### Computed ionisation energy, surface energy and band gap of films that contain bromine

The table lists ionisation energy, surface energy and band gap for 10 films that contain bromine, calculated at the PBE level with CP2K.

```
crystal           crystal structure    film  ionisation energy (eV)  surface energy (J/m²)  band gap (eV)
KSn2AsBr2(11-20)              P-6m2   8.3 Å                   4.245                  0.207           0.53
Ag3BrCl2(100)                  Immm   6.0 Å                   5.462                  0.311           0.60
RbMnBr3(10-10)             P6_3/mmc  19.8 Å                   4.877                  0.077           1.56
K2PtBr6(111)                  Fm-3m   6.1 Å                   6.272                  0.052           1.58
PbSbBrO2(100)                  I4mm   3.9 Å                   5.750                  0.282           2.53
Cs2BrCl(10-10)                 R-3m   8.9 Å                   4.776                  0.258           2.79
Ag2BrCl(11-20)                 R-3m   4.1 Å                   6.631                  0.097           2.87
K5Br2Cl3(100)                  C2/m   6.6 Å                   5.190                  0.391           3.08
CsTlBrCl(110)                  P4mm  10.3 Å                   5.233                  0.074           3.18
NaBr(001)                 rock salt   6.0 Å                   6.732                  0.129           4.30
```

Sorting by surface energy reveals no consistent pattern in the ionisation energy. The surface energy ranges from 0.052 J/m² for K2PtBr6(111) to 0.391 J/m² for K5Br2Cl3(100).